### Table of band gap and volume per atom for crystals of three elements

Calculated here with LDA in ABINIT: band gap and volume per atom of 15 crystals of three elements, one row per crystal. The mean atomic mass is not a calculated result but follows directly from the formula.

| crystal | structure | band gap (eV) | volume per atom (Å³) | mean atomic mass (u) |
|---|---|---|---|---|
| TlBiS2 | R-3m | 0.000 | 25.23 | 119.4 |
| GaInN2 | Pmn2_1 | 0.626 | 12.90 | 53.1 |
| ZrTi3O8 | P2/m | 2.025 | 10.63 | 30.2 |
| Hf2TiN3 | P-3m1 | 0.000 | 10.40 | 74.5 |
| TiSi3O8 | Cmmm | 1.724 | 8.21 | 21.7 |
| LiCdN | half-Heusler | 0.000 | 11.92 | 44.5 |
| YPtBi | half-Heusler | 0.000 | 23.93 | 164.3 |
| PbTiO3 | cubic perovskite | 1.545 | 11.71 | 60.6 |
| TaNbRu2 | P4/mmm | 0.000 | 15.24 | 119.0 |
| YGaN2 | P-4m2 | 0.436 | 14.06 | 46.7 |
| B3AsP2 | P3m1 | 1.007 | 11.93 | 28.2 |
| GaAl3N4 | P3m1 | 3.623 | 10.38 | 25.8 |
| AlBAs2 | P-6m2 | 0.000 | 21.03 | 46.9 |
| CaMg2Bi2 | P-3m1 | 0.598 | 28.39 | 101.3 |
| AlGa3Sb4 | P-43m | 0.340 | 27.83 | 90.4 |

- As a rule, though with exceptions, the mean atomic mass is higher in crystals whose volume per atom is larger.
- Not every pair follows the tendency. The volume per atom of YGaN2 is larger than that of Hf2TiN3 (14.06 Å³ versus 10.40 Å³), while its mean atomic mass of 46.7 u is lower than the 74.5 u of Hf2TiN3.
- Also off the trend are CaMg2Bi2 and YPtBi. The volume per atom of CaMg2Bi2 is larger (28.39 Å³ against 23.93 Å³), while its mean atomic mass is lower than that of YPtBi (101.3 u against 164.3 u).
- Averaged over the 3 crystals that contain bismuth, the volume per atom is 25.85 Å³. The remaining crystals average 13.85 Å³.